Band gap and volume per atom in crystals that contain phosphorus

Calculations with HSE06 in the unnamed plane-wave code give the band gap and volume per atom shown here. The set holds 10 crystals that contain phosphorus. One column is different. The mean atomic mass comes from the formula, not from the calculations.

<table>
<tr><th>crystal</th><th>structure</th><th>band gap (eV)</th><th>volume per atom (Å³)</th><th>mean atomic mass (u)</th></tr>
<tr><td>CdSnAsP</td><td>R3m</td><td>0.00</td><td>27.20</td><td>84.25</td></tr>
<tr><td>Ga2SbP</td><td>P-4m2</td><td>0.81</td><td>24.41</td><td>73.05</td></tr>
<tr><td>ZnSnAsP</td><td>R3m</td><td>0.55</td><td>24.20</td><td>72.50</td></tr>
<tr><td>GePbP2</td><td>I-42d</td><td>0.29</td><td>23.80</td><td>85.44</td></tr>
<tr><td>Al2AsP</td><td>P-4m2</td><td>1.90</td><td>21.69</td><td>39.96</td></tr>
<tr><td>Ga2CuPSe2</td><td>I-4m2</td><td>1.28</td><td>21.55</td><td>65.32</td></tr>
<tr><td>Si3P4</td><td>P6_3/m</td><td>0.56</td><td>21.35</td><td>29.74</td></tr>
<tr><td>GaAu5P</td><td>P4/mmm</td><td>0.00</td><td>17.84</td><td>155.08</td></tr>
<tr><td>GaP</td><td>rock salt</td><td>0.00</td><td>16.72</td><td>50.35</td></tr>
<tr><td>BP</td><td>zinc blende</td><td>1.95</td><td>11.57</td><td>20.89</td></tr>
</table>

There is a tendency here. Crystals with a higher mean atomic mass mostly show a smaller band gap. Not every crystal fits. Ga2SbP has a higher mean atomic mass than GaP (73.05 u against 50.35 u), but a larger band gap (0.81 eV against 0.00 eV).